Calculated formation energy and volume per atom of crystals of three elements

Below are formation energy and volume per atom of 13 crystals of three elements, calculated with revPBE using SIESTA. The mean atomic mass is not a calculated result. It follows from the formula.

| crystal | structure | formation energy (eV/atom) | volume per atom (Å³) | mean atomic mass (u) |
|---|---|---|---|---|
| Sc4AlN5 | I4/mmm | −1.77 | 11.170 | 27.7 |
| SrTiO3 | I4/mcm | −3.14 | 12.447 | 36.7 |
| MgZnS2 | P3m1 | −1.05 | 22.773 | 38.5 |
| HfTiO4 | P-4m2 | −3.06 | 11.003 | 48.4 |
| Co4Si3Ge | R3 | −0.42 | 11.467 | 49.1 |
| NbWO4 | Cmmm | −2.13 | 11.777 | 56.8 |
| NiRu3Si4 | Pm | −0.52 | 13.556 | 59.3 |
| ZnCd4O5 | I4/m | −1.06 | 13.252 | 59.5 |
| Nb6P5C | P2/m | −0.65 | 15.773 | 60.4 |
| InCuO | Aem2 | −0.36 | 18.476 | 64.8 |
| YRu3Si2 | P6/mmm | −0.63 | 16.466 | 74.7 |
| Lu2MgC2 | P-3m1 | −0.04 | 15.666 | 79.7 |
| SrAg4Bi2 | R-3m | −0.24 | 26.297 | 133.9 |

On the whole, mean atomic mass follows formation energy: where the formation energy is higher, the mean atomic mass tends to be higher. MgZnS2 and NbWO4 go against this: MgZnS2 has the higher formation energy of the two (−1.05 eV/atom against −2.13 eV/atom), yet its mean atomic mass is lower, 38.5 u against 56.8 u. The highest formation energy in the table belongs to Lu2MgC2, at −0.04 eV/atom, and the lowest to SrTiO3, at −3.14 eV/atom. The mean formation energy is −1.95 eV/atom among the 5 crystals that contain oxygen and −0.67 eV/atom among the others.